### Crystals that contain iron: mean nearest-neighbour distance, density and maximum atomic spin moment

For 9 crystals that contain iron we calculated the mean nearest-neighbour distance, density and maximum atomic spin moment with PBEsol in the unnamed code. The values are set out in the following table.

| crystal | structure | mean nearest-neighbour distance (Å) | density (g/cm³) | max. spin moment of an atom (μB) |
|---|---|---|---|---|
| FeCu3Se2S2 | Cmm2 | 2.255 | 5.10 | 2.49 |
| AlFe2Sn | P-3m1 | 2.482 | 8.18 | 0.75 |
| Zr2HfTaFe8 | P3m1 | 2.545 | 10.24 | 1.55 |
| Fe2As | P4/nmm | 2.359 | 8.43 | 2.16 |
| FeSbO3 | P4mm | 1.955 | 5.85 | 3.42 |
| Fe2Si | I4/mmm | 2.356 | 7.45 | 1.18 |
| FeNi | C2/c | 2.451 | 8.80 | 2.53 |
| Fe3TeO6 | R3 | 1.982 | 5.99 | 3.39 |
| LuScFe4O8 | C2/m | 1.985 | 5.82 | 3.50 |

Of the crystals listed, Zr2HfTaFe8 has the largest mean nearest-neighbour distance (2.545 Å) and FeSbO3 the smallest (1.955 Å). Crystals whose mean nearest-neighbour distance is larger mostly show a higher density as well. FeCu3Se2S2 and FeSbO3 are an exception: the mean nearest-neighbour distance of FeCu3Se2S2 is larger (2.255 Å against 1.955 Å), but its density of 5.10 g/cm³ is lower than that of FeSbO3 (5.85 g/cm³).

Whether each of these crystals can actually be prepared is not shown by such calculations, and some of them are purely hypothetical.